This page lists the elastic constant C44, elastic constant C12, mean nearest-neighbour distance and elastic constant C11 of 13 crystals of two elements. I calculated all values with SevenNet-l3i5 in SevenNet.

| crystal | C44 (GPa) | C12 (GPa) | mean nearest-neighbour distance (Å) | C11 (GPa) |
|---|---|---|---|---|
| GdSb (rock salt) | 14 | 15.7 | 3.135 | 137.91 |
| LaSe (rock salt) | 12 | 21.7 | 3.052 | 182.07 |
| NiAs3 (Im-3) | 26 | 63.7 | 2.390 | 164.05 |
| Ag8Sn (I4/mmm) | 17 | 69.5 | 2.928 | 103.91 |
| CuO (P4_2/mmc) | 11 | 70.0 | 1.955 | 196.09 |
| Nb5Se4 (I4/m) | 45 | 93.6 | 2.659 | 114.49 |
| Al3Co (Cu3Au type) | 50 | 101.4 | 2.677 | 181.38 |
| Nb3Si (Pm-3n) | 72 | 119.7 | 2.641 | 331.09 |
| MnAg (CsCl type) | 62 | 124.5 | 2.775 | 114.80 |
| ZnPd (CsCl type) | 39 | 138.1 | 2.660 | 124.51 |
| Ni3Au (R-3m) | 53 | 147.1 | 2.524 | 266.84 |
| FeSi (P2_13) | 88 | 155.9 | 2.283 | 250.72 |
| AlIr7 (I4/mmm) | 143 | 310.7 | 2.713 | 437.15 |

Of all entries, AlIr7 has the highest elastic constant C12, at 310.7 GPa, and GdSb has the lowest, at 15.7 GPa. I see a general tendency for a higher elastic constant C12 to go with a higher elastic constant C44. CuO does not fit the trend. Compared with GdSb, its elastic constant C12 is higher (70.0 GPa against 15.7 GPa), while its elastic constant C44 is lower (11 GPa against 14 GPa). ZnPd and Al3Co likewise do not fit. Of the two, ZnPd has the higher elastic constant C12, 138.1 GPa as opposed to 101.4 GPa, yet I get an elastic constant C44 of 39 GPa for ZnPd, which is lower than the 50 GPa of Al3Co.